Comparing transverse speed of sound, lattice parameter a and maximum zone-centre phonon frequency without LO shift across crystals of space group F-43m that contain nitrogen

We calculated transverse speed of sound, lattice parameter a and maximum zone-centre phonon frequency without LO shift for 6 crystals of space group F-43m that contain nitrogen. The method was PET-OMAD-S and the program was UPET 0.3.1. The results are collected in the table below.

```
crystal,transverse speed of sound (km/s),a (Å),"max. phonon at Γ, no LO shift (cm⁻¹)"
Hf5GeN8,3.108,8.88,809
Hf5SiN8,3.251,8.81,828
GeSn5N8,3.833,8.91,759
Zr5SiN8,4.267,8.88,795
TiSi5N8,6.142,7.89,984
Si5CN8,6.652,7.57,1044
```

For the maximum zone-centre phonon frequency without LO shift, the two ends of the range are Si5CN8 and GeSn5N8. Si5CN8 sits at the top with 1044 cm⁻¹, and GeSn5N8 sits at the bottom with 759 cm⁻¹. Most crystals with a larger lattice parameter a have a lower maximum zone-centre phonon frequency without LO shift. This is a tendency, not a strict rule.